The table below lists the elastic constant C13 and elastic constant C12 of 8 crystals that contain calcium, all calculated with LDA in SIESTA.

```
crystal            C13 (GPa)  C12 (GPa)
Ca2BiI (P3m1)          20.94         19
Ca2SbI (P3m1)          21.75         20
Ca2PI (P3m1)           22.79         22
CaSiGe (R3m)           28.22         36
Ca4SbPO (I4mm)         31.92         32
CaAs2C (R-3m)          32.70         27
CaPb2Bi2 (P-3m1)       34.23         47
CaAg2GeO4 (I-42m)      98.53        109
```

The elastic constant C13 ranges from 20.94 GPa for Ca2BiI up to 98.53 GPa for CaAg2GeO4. The data suggest that the elastic constant C12 tends to increase with the elastic constant C13, even if not every crystal follows this. CaAs2C and CaSiGe are a case where the tendency fails, since CaAs2C has the higher elastic constant C13 (32.70 GPa compared with 28.22 GPa) but an elastic constant C12 that is lower (27 GPa compared with 36 GPa). Taking the 3 crystals that contain iodine on their own gives a mean elastic constant C13 of 21.83 GPa, while the rest of the table averages 45.12 GPa.